## The c-axis product of resistivity and mean free path, mean nearest-neighbour distance and c-axis Drude plasma energy of crystals of space group P4/mmm that contain tin

For 10 crystals of space group P4/mmm that contain tin, we calculated the c-axis product of resistivity and mean free path, mean nearest-neighbour distance and c-axis Drude plasma energy with PBEsol, using the unnamed code. The results are collected in the table below.

| crystal | c-axis product of resistivity and mean free path (×10⁻¹⁶ Ω m²) | mean nearest-neighbour distance (Å) | c-axis Drude plasma energy (eV) |
|---|---|---|---|
| InAuSn2 | 8.730 | 3.1686 | 8.863 |
| InCuSn2 | 7.949 | 3.1507 | 8.999 |
| InAg2Sn | 10.061 | 3.0500 | 8.088 |
| CuSn3 | 8.427 | 2.9424 | 8.631 |
| AgAu2Sn | 11.299 | 2.8457 | 6.959 |
| AuPdSn4 | 10.700 | 2.8183 | 6.869 |
| AgPd2Sn | 11.527 | 2.7866 | 5.379 |
| NiAuSn4 | 10.614 | 2.7481 | 6.605 |
| CoAuSn4 | 13.053 | 2.7191 | 5.132 |
| CoNiSn2 | 13.205 | 2.6959 | 4.320 |

Looking at the mean nearest-neighbour distance, the largest value belongs to InAuSn2 (3.1686 Å) and the smallest to CoNiSn2 (2.6959 Å). Crystals with a larger mean nearest-neighbour distance mostly show a higher c-axis Drude plasma energy too, although not every pair need follow this. The trend does not hold for InAuSn2 and InCuSn2. Although the mean nearest-neighbour distance of InAuSn2 is larger (3.1686 Å versus 3.1507 Å), its c-axis Drude plasma energy (8.863 eV) is lower than that of InCuSn2 (8.999 eV).